**Films that contain titanium: calculated mean nearest-neighbour distance and surface energy**

The table below gives mean nearest-neighbour distance and surface energy for 11 films that contain titanium. All values were obtained from PET-OMAD-S calculations carried out in UPET.

| crystal | crystal structure | film | mean nearest-neighbour distance (Å) | surface energy (J/m²) |
|---|---|---|---|---|
| HfTiO4(100) | I-4m2 | 5.8 Å | 1.88 | 0.866 |
| Zr2HfTi3N6(100) | C2/m | 9.3 Å | 2.08 | 2.693 |
| HfTi2CN2(110) | I4/mmm | 8.9 Å | 2.08 | 1.365 |
| TiPdSi2(010) | Pmc2_1 | 9.5 Å | 2.42 | 1.461 |
| TiTaSi4(110) | F222 | 6.2 Å | 2.44 | 2.622 |
| TiSi2(100) | Fddd | 7.1 Å | 2.45 | 2.273 |
| TiSi(001) | Pnma | 9.9 Å | 2.45 | 2.482 |
| HfTiSi4(010) | Amm2 | 3.6 Å | 2.49 | 2.100 |
| HfTiSi2(010) | P2_1/m | 5.5 Å | 2.49 | 2.045 |
| Ti2AlSi3(010) | Amm2 | 3.6 Å | 2.50 | 2.141 |
| TiGe2(010) | Fddd | 13.0 Å | 2.60 | 1.576 |

Within this table, the mean nearest-neighbour distance and the surface energy show no clear relation. Although the mean nearest-neighbour distance of TiPdSi2(010) (2.42 Å) is close to that of TiTaSi4(110) (2.44 Å), their surface energies differ clearly, at 1.461 J/m² and 2.622 J/m².